A comparison of maximum shift of a host atom, gap between filled and empty levels and defect formation energy across point defects in crystals that contain sulfur

The maximum shift of a host atom, gap between filled and empty levels and defect formation energy shown below were computed for 9 point defects in crystals that contain sulfur using PBEsol in the unnamed code.

```
crystal        crystal structure                                      defect  max. shift of a host atom (Å)  gap between filled and empty levels (eV)  defect formation energy (eV)
Mg2SeS                       R3m            O interstitial, cell of 33 atoms                           0.77                                      2.23                        -0.818
Cu2AgAsS4                  I-42m            H interstitial, cell of 41 atoms                           0.77                                      0.00                         0.697
ZnCd2Hg3Te3S3                 Cm           Ar interstitial, cell of 37 atoms                           1.00                                      0.00                         1.726
Cd3HgTe2SeS                   Cm                Se vacancy, cell of 31 atoms                           1.98                                      0.66                         2.007
Sn2Pb5Se3S4                 Imm2           Pb interstitial, cell of 29 atoms                           0.98                                      0.16                         2.264
Cd2SeS                     P-4m2         Se-on-Cd antisite, cell of 32 atoms                           0.16                                      0.59                         2.736
Ga3In2P3S3                  Pmm2  P vacancy (next to 4 Ga), cell of 32 atoms                           0.56                                      0.00                         3.304
FeS2                        Pnnm           Cu interstitial, cell of 25 atoms                           0.22                                      0.00                         3.350
Zn3Be2SeS4                   R3m   S vacancy (site 4 of 4), cell of 39 atoms                           0.39                                      0.79                         3.663
```

Within this table, the gap between filled and empty levels and the defect formation energy show no clear relation to each other. If we separate the 5 crystals that contain selenium from the rest, their mean gap between filled and empty levels is 0.89 eV, against 0.00 eV for the others.